The following table holds the net spin moment per atom and formation energy of 9 crystals of space group Fmmm. The values come from calculations in GPAW 26.7.0 with PBE. The column of mean atomic mass is derived from the formula alone.

<table>
<tr><th>crystal</th><th>net moment per atom (μB)</th><th>mean atomic mass (u)</th><th>formation energy (eV/atom)</th></tr>
<tr><td>FeCoB</td><td>0.986</td><td>41.86</td><td>-0.272</td></tr>
<tr><td>CoNiB</td><td>0.234</td><td>42.81</td><td>-0.249</td></tr>
<tr><td>Ba2CrCuF8</td><td>0.380</td><td>45.18</td><td>-2.893</td></tr>
<tr><td>FeMoB</td><td>0.000</td><td>54.20</td><td>-0.195</td></tr>
<tr><td>CoRuB</td><td>0.508</td><td>56.94</td><td>-0.108</td></tr>
<tr><td>CoPdB</td><td>0.351</td><td>58.72</td><td>0.011</td></tr>
<tr><td>FeWB</td><td>0.000</td><td>83.50</td><td>-0.153</td></tr>
<tr><td>In2Fe</td><td>0.000</td><td>95.16</td><td>0.095</td></tr>
<tr><td>FeSb2</td><td>0.000</td><td>99.79</td><td>0.184</td></tr>
</table>

As a tendency, the crystals with the higher mean atomic masses have the smaller net spin moments per atom. Compared with CoNiB, CoRuB has a higher mean atomic mass (56.94 u against 42.81 u) but a net spin moment per atom that is larger (0.508 μB against 0.234 μB). This pair runs against the tendency. Likewise, CoPdB has a higher mean atomic mass than FeMoB (58.72 u against 54.20 u) and still shows a larger net spin moment per atom (0.351 μB against 0.000 μB). Splitting the table gives 4 crystals that contain cobalt, with a mean net spin moment per atom of 0.520 μB. The other crystals average 0.076 μB.